## Data for point defects in crystals that contain oxygen: calculated maximum gap near the Fermi level and maximum atomic spin moment

We calculated the maximum gap near the Fermi level and maximum atomic spin moment of 14 point defects in crystals that contain oxygen with r2SCAN. The calculations were run in the unnamed code, and the results are collected in the table below. All structures were first relaxed with PBE. Only then were the listed properties calculated, with a different method.

```json
[
  {"crystal": "MgZnO2", "crystal structure": "Cm", "defect": "Mg vacancy (site 3 of 4), cell of 31 atoms", "max. gap near the Fermi level (eV)": 1.976, "max. spin moment of an atom (μB)": 0.439},
  {"crystal": "Li2MgMn3O8", "crystal structure": "R-3m", "defect": "Li vacancy, cell of 55 atoms", "max. gap near the Fermi level (eV)": 1.818, "max. spin moment of an atom (μB)": 2.572},
  {"crystal": "Ba2SrTi3O9", "crystal structure": "Pmm2", "defect": "Ba vacancy, cell of 29 atoms", "max. gap near the Fermi level (eV)": 2.146, "max. spin moment of an atom (μB)": 0.252},
  {"crystal": "Li2TaNbO6", "crystal structure": "R3", "defect": "Hg-doped, cell of 40 atoms", "max. gap near the Fermi level (eV)": 3.185, "max. spin moment of an atom (μB)": 0.097},
  {"crystal": "Al2O3", "crystal structure": "C2/m", "defect": "8.33% Ge", "max. gap near the Fermi level (eV)": 2.602, "max. spin moment of an atom (μB)": 0.177},
  {"crystal": "MnO", "crystal structure": "R-3m", "defect": "O interstitial, +4.5% biaxial strain in the (0001) plane, cell of 33 atoms", "max. gap near the Fermi level (eV)": 1.155, "max. spin moment of an atom (μB)": 4.105},
  {"crystal": "Li2TiCoO4", "crystal structure": "C2/m", "defect": "25% Ni", "max. gap near the Fermi level (eV)": 0.601, "max. spin moment of an atom (μB)": 2.363},
  {"crystal": "La4Ti3O12", "crystal structure": "R-3", "defect": "Hf-doped, cell of 38 atoms", "max. gap near the Fermi level (eV)": 2.917, "max. spin moment of an atom (μB)": 0.275},
  {"crystal": "Mg4ZnO5", "crystal structure": "R-3m", "defect": "N-doped, cell of 40 atoms", "max. gap near the Fermi level (eV)": 3.017, "max. spin moment of an atom (μB)": 0.496},
  {"crystal": "Ba4Ti2PtO10", "crystal structure": "Cmce", "defect": "V-doped, cell of 34 atoms", "max. gap near the Fermi level (eV)": 0.896, "max. spin moment of an atom (μB)": 0.688},
  {"crystal": "Mg3Zn2O5", "crystal structure": "R-3m", "defect": "Cu-doped, cell of 40 atoms", "max. gap near the Fermi level (eV)": 1.476, "max. spin moment of an atom (μB)": 0.643},
  {"crystal": "TiMn2SnO6", "crystal structure": "R3", "defect": "Sc-doped, cell of 40 atoms", "max. gap near the Fermi level (eV)": 1.238, "max. spin moment of an atom (μB)": 4.154},
  {"crystal": "ZrTi3O8", "crystal structure": "C222", "defect": "Ti interstitial, cell of 37 atoms", "max. gap near the Fermi level (eV)": 2.743, "max. spin moment of an atom (μB)": 0.433},
  {"crystal": "MgZn2O3", "crystal structure": "P3m1", "defect": "Cu-doped, cell of 36 atoms", "max. gap near the Fermi level (eV)": 0.599, "max. spin moment of an atom (μB)": 0.677}
]
```

The largest maximum gap near the Fermi level in the table belongs to Hg-doped Li2TaNbO6 (3.185 eV). The smallest maximum gap near the Fermi level belongs to Cu-doped MgZn2O3 (0.599 eV). As a rule, crystals with a larger maximum atomic spin moment have a smaller maximum gap near the Fermi level, though the tendency is not strict. N-doped Mg4ZnO5 and the Ba vacancy in Ba2SrTi3O9 show an exception. The maximum atomic spin moment is larger for N-doped Mg4ZnO5 (0.496 μB, against 0.252 μB for the Ba vacancy in Ba2SrTi3O9), yet the maximum gap near the Fermi level of N-doped Mg4ZnO5 is larger: 3.017 eV against 2.146 eV.